Values of mean nearest-neighbour distance and formation energy in crystals that contain tin

Below you will find 8 crystals that contain tin, each with its mean nearest-neighbour distance and formation energy as calculated in VASP with r2SCAN.

| crystal | mean nearest-neighbour distance (Å) | formation energy (eV/atom) |
|---|---|---|
| Ge3SnSe4 (Pmmm) | 2.8258 | -0.189 |
| Cu3Au3Sn5Sb (P3m1) | 2.6810 | -0.067 |
| ScTaSnAs (Pmmn) | 2.6454 | -0.452 |
| GeSnSe2 (Cmc2_1) | 2.6426 | -0.271 |
| FeNi6Sn (P4/mmm) | 2.4997 | -0.117 |
| ZrSnTeS3 (P2_1) | 2.4711 | -0.803 |
| Ge2SnS4O2 (P1) | 1.9896 | -0.755 |
| Si2GeSn3O12 (P2) | 1.7246 | -2.022 |

Ge3SnSe4 has the largest mean nearest-neighbour distance in the table, at 2.8258 Å. The smallest mean nearest-neighbour distance belongs to Si2GeSn3O12, at 1.7246 Å. As a rough guide, the crystals whose mean nearest-neighbour distance is larger are mostly also the ones whose formation energy is higher. Compare ScTaSnAs with FeNi6Sn: the mean nearest-neighbour distance is 2.6454 Å for ScTaSnAs and 2.4997 Å for FeNi6Sn, so ScTaSnAs has the larger mean nearest-neighbour distance. Even so, its formation energy of -0.452 eV/atom is lower than the -0.117 eV/atom of FeNi6Sn. Whether all of these crystals can be made is not something these calculations show. Some of them exist only on paper.